Using VASP with PBE+D3(BJ), we calculated the elastic constant C11 and volume per atom for 6 crystals that contain lanthanum. The table shows what came out. Unlike the other columns, the mean atomic mass is not calculated here but taken from the formula.

| crystal | structure | mean atomic mass (u) | C11 (GPa) | volume per atom (Å³) |
|---|---|---|---|---|
| LaScTe3 | P3m1 | 113.3 | 37 | 37.9 |
| LaGaTe3 | P3m1 | 118.3 | 52 | 34.5 |
| La2Se3 | R-3m | 102.9 | 70 | 31.9 |
| LaAs | rock salt | 106.9 | 171 | 28.7 |
| LaBiTe2O | P4/nmm | 123.8 | 106 | 28.6 |
| LaIO | P4/nmm | 93.9 | 106 | 25.7 |

Crystals with a larger volume per atom mostly have a lower elastic constant C11. LaAs and LaIO go against this. Although LaAs has the larger volume per atom of the two, 28.7 Å³ against 25.7 Å³, its elastic constant C11 is higher, 171 GPa against 106 GPa. With volumes per atom of 28.7 Å³ and 28.6 Å³, LaAs and LaBiTe2O are nearly alike in this respect, yet the elastic constant C11 of LaAs is 171 GPa and that of LaBiTe2O is 106 GPa.